The following table lists 20 crystals of space group P6_3/mmc together with their density and mean nearest-neighbour distance, values that were obtained from r2SCAN calculations carried out in the unnamed plane-wave code.

```
crystal   density (g/cm³)  mean nearest-neighbour distance (Å)
RbMgCl3              2.69                               2.7023
CaSe                 3.10                               2.8896
Ti3AlN2              4.64                               2.2025
CsYO2                5.11                               2.4133
LiGaSb               5.31                               2.8808
ScAgO2               5.57                               2.0854
GaCuO2               6.30                               1.8844
ScInCu               6.61                               2.7490
Zr2MoC               7.36                               2.4634
AlBiO3               7.37                               1.9627
Ni3Si                8.13                               2.4280
Ru2B3                8.33                               2.0505
AgSiPb               8.73                               2.9196
Zr2TlC               8.93                               2.5264
ScTl3C3              9.65                               2.3493
Ta2Al3Rh             9.93                               2.6178
Rh                  12.44                               2.6874
ZrIr3               17.79                               2.7518
NbIr3               18.75                               2.7349
Ir3W                21.86                               2.7126
```

Within this set, Ir3W has the highest density, at 21.86 g/cm³, whereas RbMgCl3 has the lowest density, at 2.69 g/cm³. No clear relation between the density and the mean nearest-neighbour distance emerges from these results. A close match in density does not guarantee a similar mean nearest-neighbour distance: Zr2MoC and AlBiO3, with 7.36 g/cm³ and 7.37 g/cm³, have a mean nearest-neighbour distance of 2.4634 Å and 1.9627 Å respectively. Averaging the density separately gives 19.47 g/cm³ for the 3 crystals that contain iridium and 7.07 g/cm³ for the rest of the table.